Each row is one of 11 crystals with the cubic perovskite structure. The columns give the minimum optical phonon frequency, bulk modulus and mean nearest-neighbour distance. These are calculated values, obtained with PBEsol in the unnamed code.

```
crystal	min. optical phonon at Γ (cm⁻¹)	bulk modulus (GPa)	mean nearest-neighbour distance (Å)
BaSnO3	121	151.17	2.23
KZnF3	118	79.86	2.19
RbZnF3	116	78.93	2.22
CsZnF3	115	76.46	2.28
BaZrO3	89	163.05	2.26
AgWO3	80	241.41	2.11
ZnTlF3	74	84.13	2.23
KTaO3	50	203.16	2.16
SrHfO3	-58	171.29	2.22
CaTiO3	-141	190.10	2.08
ZrCdO3	-252	168.88	2.21
```

Sorting by bulk modulus roughly reverses the order by mean nearest-neighbour distance. Crystals with a higher bulk modulus mostly have a smaller mean nearest-neighbour distance. One exception is BaZrO3. It has a higher bulk modulus than RbZnF3 (163.05 GPa against 78.93 GPa), but its mean nearest-neighbour distance is larger (2.26 Å against 2.22 Å).

The table lists phonon frequencies. Imaginary frequencies are written as negative numbers. Where one appears, the structure is not stable in this form.